Computed densities of states near the Fermi level across crystals of space group C2/m

None of the values below were measured. The densities of states near the Fermi level of these 8 crystals of space group C2/m were calculated with LDA in VASP. Before these calculations, the crystal structures had been relaxed with PBEsol. The column for mean atomic mass is the exception here: it is read off the formula, not computed.

```
crystal,DOS within 0.2 eV of the Fermi level (states/eV per atom),mean atomic mass (u)
MnCrB8,0.22,19.34
ZrMo3N4,0.51,54.39
Mn3Fe4Co,1.28,55.89
In5Ag2,0.39,112.83
KSrFe4As4,0.79,64.98
ZrTi3N4,0.40,36.36
RuGe,0.71,86.85
ZrHf3N4,0.31,85.34
```

In this table, density of states near the Fermi level and mean atomic mass show no clear relation to each other.